Computed band gap, density and formation energy of crystals that contain germanium

VASP calculations with vdW-DF-cx give the band gap, density and formation energy of the 11 crystals that contain germanium listed here.

\begin{tabular}{lrrr}
\hline
crystal & band gap (eV) & density (g/cm³) & formation energy (eV/atom) \\
\hline
GeSb2Se4 (R3m) & 0.2 & 5.927 & -0.263 \\
NiPdGe2 (Pmn2\_1) & 0.0 & 8.705 & -0.411 \\
ZrSi5Ge6 (Cm) & 0.0 & 4.355 & 0.087 \\
Ti3MoGe2 (P-3m1) & 0.0 & 7.006 & -0.544 \\
Si5Ge6Sn (Cm) & 0.2 & 4.213 & 0.056 \\
Ti2SiGe (Pmmm) & 0.0 & 5.429 & -0.555 \\
PdGe (Pnma) & 0.0 & 9.232 & -0.492 \\
Si5Ge6Pb (Cm) & 0.0 & 4.679 & 0.124 \\
NiGe (Pnma) & 0.0 & 8.139 & -0.360 \\
Si3Ge5Sn2 (Imm2) & 0.1 & 4.668 & 0.056 \\
HfSi5Ge6 (Cm) & 0.0 & 4.955 & 0.118 \\
\hline
\end{tabular}

Extremes of density: PdGe at 9.232 g/cm³ and Si5Ge6Sn at 4.213 g/cm³. Crystals with a higher formation energy mostly have a lower density. Counter to this, the density of NiPdGe2 (8.705 g/cm³) is higher than that of Ti2SiGe (5.429 g/cm³), although NiPdGe2 has the higher formation energy (-0.411 eV/atom against -0.555 eV/atom).